# Lattice parameter b, median optical transition energy, onset of strong absorption and refractive index at 589 nm computed for a set of crystals of space group Amm2

Listed below are 6 crystals of space group Amm2 with their lattice parameter b, median optical transition energy, onset of strong absorption and refractive index at 589 nm, all calculated with PBEsol using GPAW 26.7.0.

```
crystal	b (Å)	median optical transition energy (eV)	onset of absorption above 10 per μm (eV)	refractive index at 589 nm
TaTlF8	6.53	8.27	4.03	1.8
In12FeOs3	9.77	2.45	0.85	4.8
Ba3SnO4	7.90	6.17	2.62	2.7
Ba3PbO4	7.85	5.94	2.76	2.7
Mg4GaInAg2S8	8.09	5.98	2.88	2.8
NbTlF8	6.49	7.69	4.03	1.8
```

Most crystals with a higher median optical transition energy also show a higher onset of strong absorption. An exception appears when Ba3SnO4 is compared with Ba3PbO4. With a median optical transition energy of 6.17 eV against 5.94 eV, Ba3SnO4 has the higher median optical transition energy, while its onset of strong absorption (2.62 eV) is lower than that of Ba3PbO4 (2.76 eV).